Below are mean nearest-neighbour distance, density and maximum atomic spin moment of 13 crystals of space group P4/mmm that contain oxygen. None of the values is measured. They were computed in VASP with PBEsol.

```
crystal    mean nearest-neighbour distance (Å)  density (g/cm³)  max. spin moment of an atom (μB)
EuHfSO2                                 2.3033              7.8                              6.62
KZr2TiO6                                2.1694              4.6                              1.01
KRuSn2O6                                2.1640              6.1                              3.63
Ca2ZrRuO6                               2.1282              4.8                              1.25
Sr2VBiO6                                2.1186              6.3                              0.81
Ce2AlBiO6                               2.1093              7.5                              1.14
Ba2MnZnO4                               2.1064              5.8                              3.30
Ba2CoMoO6                               2.0972              6.7                              2.37
La2ZrNiO6                               2.0969              6.8                              0.43
ScTi2BiO6                               2.0847              6.4                              0.15
Ba2MnCoO6                               2.0731              6.9                              2.40
LaEuMn2O6                               2.0614              7.4                              6.42
Ca2FeSnO6                               2.0377              4.9                              2.76
```

The density and the mean nearest-neighbour distance show no clear relation in this table. The largest mean nearest-neighbour distance belongs to EuHfSO2, at 2.3033 Å. The smallest belongs to Ca2FeSnO6, at 2.0377 Å.